A look at volume per atom and density in crystals that contain sulfur

For 14 crystals that contain sulfur, we calculated the volume per atom and density. The calculations used r2SCAN+rVV10 and were carried out in the unnamed code. The mean atomic mass is not a computed result. It follows directly from each formula.

\begin{tabular}{lrrrr}
\hline
crystal & structure & volume per atom (Å³) & density (g/cm³) & mean atomic mass (u) \\
\hline
Ti2CS2 & I4/mmm & 17.7 & 3.2 & 34.4 \\
MnPS3 & C2/m & 20.6 & 2.9 & 36.4 \\
VMoS4 & C2/m & 17.5 & 4.4 & 45.9 \\
Sc2TeSeS & Cm & 24.8 & 4.4 & 65.7 \\
Ge2SnSe3S3 & P31m & 22.6 & 4.9 & 66.3 \\
LaScTa2S8 & Cm & 23.6 & 4.7 & 66.9 \\
TaSn2SeS5 & Cm & 23.4 & 5.2 & 73.1 \\
Cd2Sn2PbS5 & I4/mmm & 23.0 & 6.0 & 83.0 \\
Sn2SeS & Pmn2\_1 & 26.0 & 5.6 & 87.1 \\
CdPbS2 & C2/m & 23.1 & 6.9 & 95.9 \\
Sb2As4Te8S & C2/m & 28.9 & 6.1 & 106.4 \\
Hf4Te3Se3S2 & P3m1 & 26.6 & 7.3 & 116.5 \\
W3Te4S2 & P1 & 23.7 & 8.8 & 125.1 \\
Bi4Te3S3 & C2/m & 31.4 & 6.9 & 131.5 \\
\hline
\end{tabular}

- There is a clear tendency here. The volume per atom is usually larger when the mean atomic mass is higher.
- Compare Cd2Sn2PbS5 with Sc2TeSeS. The mean atomic mass is 83.0 u for Cd2Sn2PbS5 and 65.7 u for Sc2TeSeS. The volume per atom is 23.0 Å³ for Cd2Sn2PbS5 and 24.8 Å³ for Sc2TeSeS. So Cd2Sn2PbS5 has the higher mean atomic mass but the smaller volume per atom.
- On average, the volume per atom is 27.1 Å³ for the 5 crystals that contain tellurium. For the rest, it is 21.9 Å³.
- Of all the crystals here, Bi4Te3S3 has the largest volume per atom, at 31.4 Å³. VMoS4 has the smallest, at 17.5 Å³.